### Calculated mean nearest-neighbour distance, density and formation energy of crystals that contain gadolinium

This table collects calculated mean nearest-neighbour distance, density and formation energy for 16 crystals that contain gadolinium, obtained with SevenNet-0 as implemented in SevenNet.

```
crystal              mean nearest-neighbour distance (Å)  density (g/cm³)  formation energy (eV/atom)
LaGdY10 (Cm)                                        3.58            4.968                       0.004
GdMg2 (cubic Laves)                                 3.21            4.314                      -0.101
GdY2Fe9 (R3m)                                       2.58            7.605                      -0.133
Gd3InC (Pm-3m)                                      2.70            8.036                      -0.519
Gd2AuSn4 (P-4m2)                                    3.01            8.696                      -0.589
GdPtBi (P4_2/mmc)                                   2.97           11.636                      -0.834
Gd2AuAs4 (P-4m2)                                    2.75            8.645                      -0.886
GdScTe2 (R-3m)                                      2.98            6.816                      -1.317
Gd2CuS4 (I4/mmm)                                    2.47            5.808                      -1.364
GdP (rock salt)                                     2.86            6.659                      -1.628
GdYN2 (P4/mmm)                                      2.48            7.470                      -1.664
KGdS2 (R-3m)                                        2.91            4.021                      -1.900
GdYIn2O6 (Cm)                                       2.17            6.428                      -2.494
Gd3GaO6 (Cm)                                        2.09            6.748                      -2.964
NaGdTi2O6 (I-42m)                                   2.06            5.418                      -3.028
Gd2O3 (P-3m1)                                       2.33            8.323                      -3.470
```

On the whole, the formation energy follows the mean nearest-neighbour distance, with a larger mean nearest-neighbour distance usually accompanied by a higher formation energy. For GdScTe2 and GdY2Fe9, the tendency is reversed. Although GdScTe2 has the larger mean nearest-neighbour distance (2.98 Å against 2.58 Å), its formation energy of -1.317 eV/atom is lower than that of GdY2Fe9, -0.133 eV/atom.

KGdS2 and Gd3InC also depart from the tendency. The mean nearest-neighbour distance of KGdS2 is larger (2.91 Å versus 2.70 Å), but its formation energy of -1.900 eV/atom is lower than the -0.519 eV/atom of Gd3InC. Of all entries, LaGdY10 has the largest mean nearest-neighbour distance (3.58 Å) and NaGdTi2O6 the smallest (2.06 Å).